**Effective hole mass and band gap of crystals that contain aluminium**

We report here the effective hole mass and band gap of 6 crystals that contain aluminium, as calculated at the PBEsol level in Quantum ESPRESSO.

<table>
<tr><th>crystal</th><th>hole mass (mₑ)</th><th>band gap (eV)</th></tr>
<tr><td>BaAlInO4 (R3m)</td><td>3.4</td><td>1.68</td></tr>
<tr><td>Sc2Al3InN6 (P31m)</td><td>3.2</td><td>2.58</td></tr>
<tr><td>Li4TaAlO6 (Amm2)</td><td>2.0</td><td>3.16</td></tr>
<tr><td>Al2B2PN3 (P3m1)</td><td>0.4</td><td>0.74</td></tr>
<tr><td>Al3Ga3AsP5 (Cm)</td><td>0.3</td><td>1.33</td></tr>
<tr><td>Ga3AlAs4 (Pm)</td><td>0.1</td><td>0.69</td></tr>
</table>

In general, the band gap tends to be larger where the effective hole mass is larger. The comparison of BaAlInO4 with Li4TaAlO6 runs counter to this trend. Although BaAlInO4 has the larger effective hole mass of the two (3.4 mₑ against 2.0 mₑ), its band gap is smaller (1.68 eV against 3.16 eV).